I calculated the ionisation energy and minimum direct gap of 8 films with (111) faces with PBE, using VASP, and the values are collected below.

| crystal | crystal structure | film | ionisation energy (eV) | minimum direct gap (eV) |
|---|---|---|---|---|
| C(111) | diamond | 6.2 Å, H-capped | 3.83 | 2.9 |
| Si3Cl(111) | – | 10 Å, H-capped, Cl at the surface | 5.73 | 1.5 |
| Si3F(111) | – | 10 Å, H-capped, F at the surface | 6.66 | 1.3 |
| Si3Br(111) | – | 10 Å, H-capped, Br at the surface | 5.35 | 1.4 |
| Li2Te(111) | – | 11 Å, Li at the surface | 4.59 | 3.1 |
| Ge(111) | diamond | 13.3 Å, H-capped | 4.43 | 0.2 |
| Si(111) | diamond | 18.9 Å, H-capped | 4.73 | 1.6 |
| Rb2TiCl6(111) | Fm-3m | 5.9 Å | 6.77 | 2.3 |

In this table I see no clear relation between the minimum direct gap and the ionisation energy.